### Calculated elastic constant C33, volume per atom, formation energy and bulk modulus of crystals of space group P-4m2 that contain nitrogen

The following table gives calculated values for the elastic constant C33, volume per atom, formation energy and bulk modulus of 10 crystals of space group P-4m2 that contain nitrogen. The calculations were carried out in UPET with PET-MAD-S 1.6.

```
crystal      C33 (GPa)  volume per atom (Å³)  formation energy (eV/atom)  bulk modulus (GPa)
TiAlN2           289.3                 11.35                      −1.463                 194
GaInN2           224.7                 13.36                      −0.344                 160
YAlN2            146.5                 13.99                      −1.452                 146
TiTlCuN2          85.7                 16.45                      −0.405                  76
ScAlN2           227.9                 12.37                      −1.657                 167
NaCuSnN2          91.8                 15.43                       0.314                  70
CsYCdN2           58.4                 24.94                      −0.494                  41
KLiPbN2           76.0                 18.68                       0.178                  49
RbYCdN2           58.2                 23.71                      −0.481                  42
Ca3Zr3In2N2      163.1                 20.26                      −0.878                  86
```

Broadly speaking, the elastic constant C33 increases with the bulk modulus in this set, so that a higher bulk modulus generally means a higher elastic constant C33. Not every crystal fits this picture. For YAlN2 the bulk modulus is 146 GPa, which is higher than the 86 GPa of Ca3Zr3In2N2, but for Ca3Zr3In2N2 the elastic constant C33 is 163.1 GPa, and that of YAlN2, 146.5 GPa, is lower. Of the crystals in the table, TiAlN2 has the highest elastic constant C33, 289.3 GPa, and RbYCdN2 has the lowest, 58.2 GPa. It is useful to divide the table into two groups. For the 3 crystals that contain aluminium, the mean elastic constant C33 is 221.2 GPa. For the other crystals it is 108.3 GPa.